In the table, 8 crystals of space group R-3m that contain fluorine are given with their density, formation energy and mean nearest-neighbour distance, which were obtained from SevenNet-0 calculations in SevenNet 0.13.0. The mean atomic mass column is obtained from the formula alone, not from the calculations.

```
crystal  density (g/cm³)  formation energy (eV/atom)  mean atomic mass (u)  mean nearest-neighbour distance (Å)
Cs2IF                4.1                       -2.10                 102.9                               3.3543
CsKF2                3.6                       -2.65                  52.5                               2.8401
CsAuF2               7.3                       -1.38                  92.0                               2.7014
BaZnF4               4.9                       -2.89                  46.5                               2.2540
InCuF4               5.5                       -1.87                  42.4                               2.2061
TlCuF4               7.0                       -1.52                  57.3                               2.0807
GaCuF4               5.1                       -1.84                  34.9                               2.0612
AlCuF4               4.3                       -2.32                  27.8                               1.9876
```

- The highest formation energy in the table is found for CsAuF2 (-1.38 eV/atom), the lowest for BaZnF4 (-2.89 eV/atom).
- A tendency can be seen for the density to be higher in crystals whose formation energy is higher.
- Cs2IF and BaZnF4 go against this. Although the formation energy of Cs2IF (-2.10 eV/atom) is higher than that of BaZnF4 (-2.89 eV/atom), a lower density is obtained for Cs2IF: 4.1 g/cm³ against 4.9 g/cm³.
- No steady trend in formation energy is found down the group in the series AlCuF4 -2.32 eV/atom, GaCuF4 -1.84 eV/atom, InCuF4 -1.87 eV/atom, TlCuF4 -1.52 eV/atom.